# Results of a calculation of minimum direct gaps for crystals with the cubic perovskite structure

For this numerical experiment the minimum direct gaps of 9 crystals with the cubic perovskite structure were calculated with PBEsol, using Elk 10.4.9, and the results are collected in the following table. The geometries entering the calculations had been obtained earlier by relaxation with r2SCAN. The mean atomic mass is included for comparison. It follows from the formula and is not an outcome of the calculations.

| crystal | mean atomic mass (u) | minimum direct gap (eV) |
|---|---|---|
| CaTiO3 | 27 | 2.3 |
| CsSnBr3 | 98 | 0.4 |
| RbCdF3 | 51 | 4.6 |
| SrSiO3 | 33 | 3.6 |
| CaHfO3 | 53 | 3.8 |
| LiNbO3 | 30 | 2.5 |
| LaAlO3 | 43 | 3.5 |
| SrHfO3 | 63 | 3.9 |
| LaLuO3 | 72 | 1.5 |

In the present set, the minimum direct gap varies without any clear dependence on the mean atomic mass. Of all the crystals listed, RbCdF3 shows the largest minimum direct gap (4.6 eV) and CsSnBr3 the smallest (0.4 eV).